**Volume per atom and minimum direct gap for crystals that contain bismuth**

Calculated values of volume per atom and minimum direct gap follow for 10 crystals that contain bismuth. Method: LAK. Program: VASP. Unlike the other columns, mean atomic mass follows from the formula alone.

| crystal | structure | volume per atom (Å³) | minimum direct gap (eV) | mean atomic mass (u) |
|---|---|---|---|---|
| CsBiF4 | R-3m | 19.9 | 5.3 | 70 |
| ScBiO3 | R3c | 14.2 | 3.8 | 60 |
| AlBiO3 | cubic perovskite | 10.8 | 2.7 | 57 |
| AgBiO2 | R-3m | 19.1 | 2.4 | 87 |
| CuBiO2 | Immm | 17.4 | 1.1 | 76 |
| ZnBiAsSe | R3m | 31.1 | 0.7 | 107 |
| KMnBi | P4/nmm | 33.0 | 0.7 | 101 |
| CsMnBi | P4/nmm | 38.8 | 0.7 | 132 |
| RbMnBi | P4/nmm | 35.7 | 0.6 | 116 |
| KMgBi | P4/nmm | 34.5 | 0.5 | 91 |

Of the crystals listed, CsBiF4 has the largest minimum direct gap (5.3 eV). The smallest belongs to KMgBi (0.5 eV). On the whole, the minimum direct gap is smaller where the mean atomic mass is higher. CsMnBi and KMgBi are an exception. The mean atomic mass of CsMnBi, 132 u, exceeds that of KMgBi, 91 u, yet the minimum direct gap of CsMnBi is larger: 0.7 eV against 0.5 eV. Likewise for CsBiF4 and AlBiO3. The mean atomic mass of CsBiF4 is higher (70 u against 57 u), but its minimum direct gap is larger (5.3 eV against 2.7 eV).